## Volume per atom, elastic constant C12, elastic constant C33 and elastic constant C11 in a set of crystals of space group P6_3/mcm

For 10 crystals of space group P6_3/mcm the calculated volume per atom, elastic constant C12, elastic constant C33 and elastic constant C11 are given below. The calculations used MACE-MPA-0 and were run in MACE.

| crystal | volume per atom (Å³) | C12 (GPa) | C33 (GPa) | C11 (GPa) |
|---|---|---|---|---|
| Ba6GaN5 | 25.43 | 44.5 | 86.00 | 81 |
| Sc5PtSb3 | 21.75 | 61.2 | 99.72 | 144 |
| Sc5NiSb3 | 21.26 | 60.3 | 101.43 | 140 |
| Zr5Bi3As | 22.38 | 74.4 | 152.27 | 212 |
| Ca6GaN5 | 17.51 | 59.1 | 157.06 | 144 |
| Hf3Ta2Al3 | 18.67 | 122.7 | 241.77 | 213 |
| Zr3Mo2Si3 | 17.02 | 135.1 | 385.61 | 300 |
| Nb5C6 | 12.13 | 185.1 | 402.09 | 407 |
| Nb3W2Si3 | 15.61 | 187.4 | 436.70 | 389 |
| Hf3W2Si3 | 16.41 | 148.0 | 458.90 | 367 |

The largest volume per atom in the table belongs to Ba6GaN5 (25.43 Å³), the smallest to Nb5C6 (12.13 Å³). There is a tendency for the volume per atom to go down as the elastic constant C33 goes up, with some exceptions. Compare Hf3W2Si3 and Nb5C6: elastic constant C33 458.90 GPa and 402.09 GPa, volume per atom 16.41 Å³ and 12.13 Å³. Here the crystal with the higher elastic constant C33 has the larger volume per atom, against the trend. For the 3 entries that contain silicon, the mean volume per atom is 16.35 Å³. The remaining entries give 19.88 Å³.